**Computed formation energy, volume per atom and net spin moment per atom for crystals of three elements**

We calculated the formation energy, volume per atom and net spin moment per atom of 6 crystals of three elements with PBE+U, running the calculations in VASP. The table gathers the results.

| crystal | formation energy (eV/atom) | volume per atom (Å³) | net moment per atom (μB) |
|---|---|---|---|
| Tl2NiF5 (Cmcm) | -2.05 | 16.47 | 0.00 |
| Gd2Fe17C3 (R-3m) | -0.07 | 12.27 | 0.93 |
| Eu2Mn3O5 (Immm) | -2.34 | 14.02 | 0.00 |
| GdRh6Si4 (P-6m2) | -0.98 | 14.74 | 0.65 |
| Ca4Ni2O7 (Cmce) | -2.40 | 12.40 | 0.15 |
| GdAu4Si2 (P4_2/mmc) | -0.46 | 18.74 | 1.01 |

There is a tendency here, though not a strict law. A larger net spin moment per atom generally goes with a higher formation energy. The trend breaks for Ca4Ni2O7 and Tl2NiF5: Ca4Ni2O7 has a larger net spin moment per atom (0.15 μB, against 0.00 μB for Tl2NiF5), but the formation energy of Ca4Ni2O7 is lower, at -2.40 eV/atom against -2.05 eV/atom. Splitting the table helps here. Crystals that contain gadolinium, 3 in all, average 0.86 μB in net spin moment per atom, and the rest average 0.05 μB.